# Films that contain hafnium and their calculated surface energy, mean nearest-neighbour distance and minimum direct gap

Unnamed-code calculations at the PBEsol level were carried out for 13 films that contain hafnium, and the resulting surface energy, mean nearest-neighbour distance and minimum direct gap are tabulated below.

| crystal | crystal structure | film | surface energy (J/m²) | mean nearest-neighbour distance (Å) | minimum direct gap (eV) |
|---|---|---|---|---|---|
| HfSiO4(110) | I4_1/amd | 7.0 Å | 1.370 | 1.72 | 4.28 |
| ScHfTaO6(100) | P4_2nm | 4.8 Å | 1.179 | 1.91 | 4.10 |
| HfO2(110) | P2_1/c | 10.8 Å | 1.485 | 2.03 | 3.94 |
| HfNF(110) | half-Heusler | 5.4 Å | 1.300 | 2.15 | 2.91 |
| HfTiO4(001) | C2/m | 21.6 Å | 1.471 | 1.93 | 2.86 |
| Hf2CN4(10-11) | P-3m1 | 14.2 Å | 1.010 | 1.71 | 2.72 |
| HfSnO4(100) | Cmmm | 13.6 Å | 1.022 | 2.02 | 1.59 |
| K2HfSb2S6(10-10) | P-3 | 11.7 Å | 0.382 | 2.59 | 1.45 |
| Sr2HfSiO6(110) | Fm-3m | 10.9 Å | 2.431 | 1.96 | 1.43 |
| Ba2HfSe4(100) | I4/mmm | 12.8 Å | 0.423 | 2.75 | 0.89 |
| ZrHfC2(10-10) | R-3m | 3.8 Å | 3.021 | 2.16 | 0.49 |
| HfTiCo2Sb2(11-20) | R3m | 8.4 Å | 2.003 | 2.44 | 0.21 |
| BaHfAs2(11-20) | R-3m | 8.0 Å | 0.824 | 2.75 | 0.16 |

Although HfO2(110) and HfSnO4(100) have almost equal mean nearest-neighbour distances, 2.03 Å and 2.02 Å, their minimum direct gaps are clearly different, at 3.94 eV and 1.59 eV. Where the mean nearest-neighbour distance is larger, the minimum direct gap is, as a rule, smaller. An exception is formed by HfO2(110) and Hf2CN4(10-11): the mean nearest-neighbour distance of HfO2(110) (2.03 Å) is larger than that of Hf2CN4(10-11) (1.71 Å), yet its minimum direct gap (3.94 eV) is larger than that of Hf2CN4(10-11) (2.72 eV).